# Overview of maximum shift of a host atom and defect formation energy in point defects in crystals that contain oxygen

The maximum shift of a host atom and defect formation energy shown here for 13 point defects in crystals that contain oxygen come from MACE-MPA-0 calculations run in MACE.

| crystal | crystal structure | defect | max. shift of a host atom (Å) | defect formation energy (eV) |
|---|---|---|---|---|
| MgZnO2 | R-3m | Zn-on-Mg antisite, +2.4% biaxial strain in the (0001) plane, cell of 28 atoms | 0.03 | 2.787 |
| Si2GeSnO8 | C2/m | Ge-on-Si antisite, cell of 36 atoms | 0.10 | 2.746 |
| Ba2ScTaO6 | P4/mmm | Ba vacancy, cell of 29 atoms | 0.15 | 7.368 |
| MgZnGe2O6 | R3 | Mg vacancy, cell of 39 atoms | 0.25 | 7.604 |
| AlGa3GeO8 | Cm | O vacancy (site 5 of 8), cell of 25 atoms | 0.27 | 6.121 |
| Sr2TiSnO6 | I4/m | Sr vacancy, cell of 29 atoms | 0.28 | 8.357 |
| In6PtGe2O9 | Fm-3m | Ge-on-In antisite, cell of 36 atoms | 0.36 | 0.744 |
| ScNbO4 | Cmc2_1 | O interstitial, cell of 25 atoms | 0.39 | 0.458 |
| ZnO | P4_2/mnm | Cu interstitial, cell of 33 atoms | 0.48 | 2.318 |
| GaBiO3 | R3c | O vacancy, cell of 29 atoms | 0.58 | 3.841 |
| Ru3PbO8 | Cmmm | O interstitial, cell of 25 atoms | 0.72 | 0.981 |
| Bi2TeO2 | I4/mmm | Te interstitial, cell of 26 atoms | 0.78 | 3.078 |
| Zr2HfSiO8 | I-4 | Si-on-Zr antisite (8-fold site), cell of 24 atoms | 0.98 | 6.015 |

In these data, defect formation energy and maximum shift of a host atom do not appear to be related in any clear way.